**Distance to the site's neighbours and change in volume per atom of cadmium-doped crystals**

For 8 cadmium-doped crystals, the table reports the distance to the site's neighbours and change in volume per atom, computed at the PBEsol level in VASP 6.6.1.

| crystal | crystal structure | defect | mean distance to neighbours (Å) | change in volume (%) |
|---|---|---|---|---|
| NaCuO | I4/mmm | Cd-doped, cell of 36 atoms | 2.185 | 2.3 |
| AlGaCu2O4 | P-3m1 | Cd-doped, −3% biaxial strain in the (0001) plane, cell of 32 atoms | 2.101 | 2.0 |
| AlRu | CsCl type | Cd-doped, cell of 32 atoms | 2.644 | 1.5 |
| AlIr | CsCl type | Cd-doped, cell of 32 atoms | 2.683 | 1.3 |
| Cu2Ag | P-3m1 | Cd-doped, cell of 27 atoms | 2.716 | 0.8 |
| InN | wurtzite | Cd-doped, cell of 36 atoms | 2.234 | 0.3 |
| InAs | R-3m | Cd-doped, +0.8% biaxial strain in the (111) plane, cell of 32 atoms | 2.839 | -0.4 |
| In2SbAs | R3m | Cd-doped, cell of 28 atoms | 2.712 | -0.5 |

A larger distance to the site's neighbours goes, for most of the crystals, with a smaller change in volume per atom. Cd-doped AlIr and Cd-doped InN run against the tendency: with a distance to the site's neighbours of 2.683 Å against 2.234 Å, Cd-doped AlIr has the larger distance to the site's neighbours, whereas its change in volume per atom, 1.3 % against 0.3 %, is larger. Averaged over the 3 crystals that contain indium, the change in volume per atom is -0.2 %, while the remaining crystals average 1.6 %. Cd-doped NaCuO shows the largest change in volume per atom in the set, 2.3 %, while Cd-doped In2SbAs shows the smallest, -0.5 %.